Using SIESTA at the PBE level, we obtain the density of states near the Fermi level, mean nearest-neighbour distance, maximum zone-centre phonon frequency without LO shift and minimum optical phonon frequency for 8 crystals of space group P4/mmm. The table below summarizes them.

```
crystal	DOS within 0.2 eV of the Fermi level (states/eV per atom)	mean nearest-neighbour distance (Å)	max. phonon at Γ, no LO shift (cm⁻¹)	min. optical phonon at Γ (cm⁻¹)
Cd7Ge	0.39	3.1292	131	43.2
InAg6Sn	0.28	3.0124	148	58.3
ZnPd	0.23	2.6764	173	142.6
HgRu2Si	1.11	2.6111	323	96.9
Al2CuRh	0.31	2.6016	361	125.8
Co2CuMo	1.16	2.5369	263	156.6
ZrGeN2	0.39	2.3029	419	-119.9
HfNbC2	0.30	2.2767	618	185.4
```

Cd7Ge shows the largest mean nearest-neighbour distance in the table (3.1292 Å), while HfNbC2 shows the smallest (2.2767 Å). The maximum zone-centre phonon frequency without LO shift and the mean nearest-neighbour distance largely run against each other: where the maximum zone-centre phonon frequency without LO shift is higher, the mean nearest-neighbour distance is usually smaller. HgRu2Si and Co2CuMo depart from the trend. With a maximum zone-centre phonon frequency without LO shift of 323 cm⁻¹, HgRu2Si exceeds Co2CuMo (263 cm⁻¹), yet the mean nearest-neighbour distance of HgRu2Si, 2.6111 Å, is larger than that of Co2CuMo, 2.5369 Å. A minus sign in front of a phonon frequency marks it as imaginary. The structure that yields it does not remain stable in this form.